**Table of maximum atomic spin moment and gap between filled and empty levels for point defects in crystals that contain aluminium**

In VASP, we ran HSE06 calculations on 14 point defects in crystals that contain aluminium. The table holds the resulting maximum atomic spin moment and gap between filled and empty levels. Note the two steps: the structures were relaxed with r2SCAN, and the properties were calculated afterwards with a different method.

| crystal | crystal structure | defect | max. spin moment of an atom (μB) | gap between filled and empty levels (eV) |
|---|---|---|---|---|
| HfTiAl4O10 | Amm2 | Ti interstitial, cell of 49 atoms | 0.865 | 1.143 |
| LaAlO3 | R-3c | Mo-doped, cell of 40 atoms | 2.351 | 3.088 |
| AlCuO2 | P6_3/mmc | Cd-doped, cell of 32 atoms | 0.188 | 0.409 |
| Al3AsPN | Imm2 | N vacancy, cell of 29 atoms | 0.039 | 0.442 |
| Al2SbAs | P3m1 | As-on-Al antisite (site 6 of 6), cell of 48 atoms | 0.000 | 0.364 |
| Al3Ga2InN6 | Cm | Ga vacancy (site 1 of 2), cell of 23 atoms | 0.548 | 0.726 |
| Al5GaAs2P4 | P3m1 | P vacancy (site 4 of 4), cell of 35 atoms | 0.071 | 0.000 |
| MgAl2Ga2CdO8 | Imm2 | Mg-on-Al antisite, cell of 28 atoms | 0.206 | 0.000 |
| Al3As2P | I-4m2 | Al vacancy (next to 4 As), cell of 29 atoms | 0.292 | 0.581 |
| ScAl2GaO6 | Imm2 | P-doped, cell of 40 atoms | 0.312 | 1.775 |
| TiAl2O5 | Cmcm | Cd-doped, cell of 48 atoms | 0.231 | 1.063 |
| Al2InSb3 | I-4m2 | H interstitial, cell of 31 atoms | 0.233 | 0.690 |
| AlBN2 | P-4m2 | Pb-doped, cell of 32 atoms | 0.158 | 1.196 |
| Sc3Al4GaN8 | Cm | Al vacancy (site 1 of 4), cell of 31 atoms | 0.310 | 1.611 |

The largest maximum atomic spin moment in the table belongs to Mo-doped LaAlO3 and the smallest maximum atomic spin moment to the As-on-Al antisite in Al2SbAs. If you compare the gap between filled and empty levels and the maximum atomic spin moment column, you will see that a larger gap between filled and empty levels mostly goes with a larger maximum atomic spin moment. One exception is Pb-doped AlBN2, whose gap between filled and empty levels of 1.196 eV is larger than the 0.581 eV of the Al vacancy in Al3As2P, whilst its maximum atomic spin moment, 0.158 μB, is smaller than 0.292 μB.